We collect here the change in volume per atom, distance to the site's neighbours and substitution energy of 11 point defects in crystals that contain cadmium. r2SCAN calculations in VASP provide every value.

| crystal | crystal structure | defect | change in volume (%) | mean distance to neighbours (Å) | substitution energy (eV) |
|---|---|---|---|---|---|
| CdSn2Te2Se | P3m1 | As-doped, cell of 24 atoms | −1.324 | 2.894 | 1.08 |
| CdS | zinc blende | Sr-doped, cell of 32 atoms | 2.336 | 2.828 | −2.41 |
| Cd2HgSe3 | I-4m2 | Cl-doped, cell of 30 atoms | 1.329 | 2.824 | 0.17 |
| ZnCdSe2 | P3m1 | Bi-doped, cell of 32 atoms | 1.626 | 2.748 | 2.89 |
| CdTe | zinc blende | Fe-doped, cell of 32 atoms | −1.371 | 2.657 | 1.49 |
| Ca3CdO4 | Cmmm | P-doped, cell of 32 atoms | 4.835 | 2.614 | 7.23 |
| CdZnS2 | P3m1 | Se-doped, cell of 36 atoms | 0.840 | 2.522 | 0.12 |
| Zn5CdS6 | P3m1 | As-doped, cell of 36 atoms | 0.626 | 2.441 | 2.55 |
| CdSiP2 | I-42d | Ge-doped, cell of 32 atoms | 0.699 | 2.327 | 0.50 |
| Al2CdSnO6 | P-3m1 | Ag-doped, cell of 40 atoms | −0.578 | 2.245 | 2.82 |
| Mg3CdO4 | P-4m2 | Al-doped, cell of 32 atoms | −0.423 | 1.799 | −0.60 |

Of all entries, As-doped CdSn2Te2Se shows the largest distance to the site's neighbours (2.894 Å), while Al-doped Mg3CdO4 shows the smallest (1.799 Å). We find no clear connection between the distance to the site's neighbours and the change in volume per atom among these crystals. Of the crystals in the table, 3 contain oxygen. Their mean distance to the site's neighbours is 2.219 Å, against 2.655 Å for the remainder. For Fe-doped CdTe the distance to the site's neighbours is 2.657 Å and for P-doped Ca3CdO4 it is 2.614 Å, almost the same, but the change in volume per atom reaches −1.371 % and 4.835 % respectively. The defects are neutral, and their energies refer to atoms exchanged with the pure elements.